**Results for crystals of space group P-6: volume per atom, density and formation energy**

The table below lists 6 crystals of space group P-6 with their volume per atom, density and formation energy. All values were calculated with PBEsol in VASP.

| crystal | volume per atom (Å³) | density (g/cm³) | formation energy (eV/atom) |
|---|---|---|---|
| TaWC2 | 11.390 | 14.171 | -0.021 |
| ZrHf2W3N6 | 11.497 | 13.045 | -1.263 |
| Co3Mo3SiGe2 | 12.846 | 9.163 | -0.276 |
| Ta3Ni3SiGe2 | 13.709 | 12.009 | -0.499 |
| Pd4SiGe | 14.338 | 10.161 | -0.671 |
| Ta2NbP3 | 17.548 | 8.638 | -0.420 |

Ta2NbP3 has the largest volume per atom of all entries (17.548 Å³), while TaWC2 has the smallest (11.390 Å³). On the whole, a larger volume per atom tends to come with a lower density. An exception: Ta3Ni3SiGe2 has a volume per atom of 13.709 Å³ and Co3Mo3SiGe2 one of 12.846 Å³, so the volume per atom of Ta3Ni3SiGe2 is larger. Even so, the density of Ta3Ni3SiGe2 (12.009 g/cm³) is higher than that of Co3Mo3SiGe2 (9.163 g/cm³). For Ta3Ni3SiGe2 the volume per atom is larger than for Co3Mo3SiGe2, yet the density is higher. The mean atomic mass explains this: 99.14 u for Ta3Ni3SiGe2 against 70.89 u for Co3Mo3SiGe2. Density is mass over volume per atom, so the heavier atoms win.